Below you will find 12 crystals of space group P3m1. Their densities of states near the Fermi level were calculated with LDA, and Elk was the program used. The structures used here were relaxed beforehand with a different method, PBE+D3(BJ). Strictly speaking, the mean atomic mass is not a result of these calculations but a value that follows from the formula.

| crystal | DOS within 0.2 eV of the Fermi level (states/eV per atom) | mean atomic mass (u) |
|---|---|---|
| NbWSe2S2 | 0.47 | 83.1 |
| ReWSe3S | 0.47 | 106.5 |
| Ge2TeSeS2 | 0.42 | 69.3 |
| GaCuSb2Te5 | 0.32 | 112.8 |
| NbMo2Se3S3 | 0.29 | 68.7 |
| TiSeS | 0.27 | 53.0 |
| TaMo2Se3S3 | 0.27 | 78.4 |
| Sn2TeSeS2 | 0.25 | 84.7 |
| GaCuSb2Se5 | 0.21 | 85.7 |
| GaCuSb2S5 | 0.19 | 59.7 |
| HfWSeS3 | 0.17 | 89.6 |
| Hg2PI | 0.08 | 139.8 |

A first guess might be that mean atomic mass and density of states near the Fermi level go together, but in this table they show no clear relation. Here is a series in which only one element moves down its group: GaCuSb2S5 0.19 states/eV per atom, GaCuSb2Se5 0.21 states/eV per atom, GaCuSb2Te5 0.32 states/eV per atom. The density of states near the Fermi level grows with each step.